Formation energy and volume per atom, crystals that contain caesium

Listed below are 16 crystals that contain caesium. Their formation energy and volume per atom were calculated in VASP with HSE06.

\begin{tabular}{lrrr}
\hline
crystal & structure & formation energy (eV/atom) & volume per atom (Å³) \\
\hline
Cs4Pb4I9Br3 & Pm & -1.27 & 45.8 \\
Cs2Pb2I3Br3 & Pmc2\_1 & -1.33 & 44.0 \\
CsPbIBr2 & Pmn2\_1 & -1.37 & 42.7 \\
Cs3RbPb4Br12 & Im-3m & -1.44 & 42.3 \\
CsRbPb2Br6 & P4/mmm & -1.42 & 42.2 \\
CsRb3Pb4Br12 & Im-3m & -1.41 & 42.0 \\
CsNa2Bi & Heusler & -0.40 & 34.2 \\
Cs2NiBrCl5 & I4mm & -1.25 & 31.8 \\
CsNa2As & Heusler & -0.32 & 28.8 \\
CsZnP & P-6m2 & -0.45 & 28.6 \\
Cs2Pb2O3 & R-3m & -1.22 & 27.8 \\
CsNa2P & Heusler & -0.19 & 27.2 \\
Cs2Ge2O3 & R-3m & -1.40 & 24.1 \\
CsNO3 & R3m & -1.01 & 21.7 \\
CsCdF3 & cubic perovskite & -2.57 & 18.4 \\
CsNbO3 & P4mm & -2.58 & 18.1 \\
\hline
\end{tabular}

CsNa2P tops the table in formation energy with -0.19 eV/atom, and CsNbO3 comes last with -2.58 eV/atom. Between volume per atom and formation energy there is no clear trend in these data. The 3 crystals that contain sodium have a mean formation energy of -0.30 eV/atom, the others -1.44 eV/atom.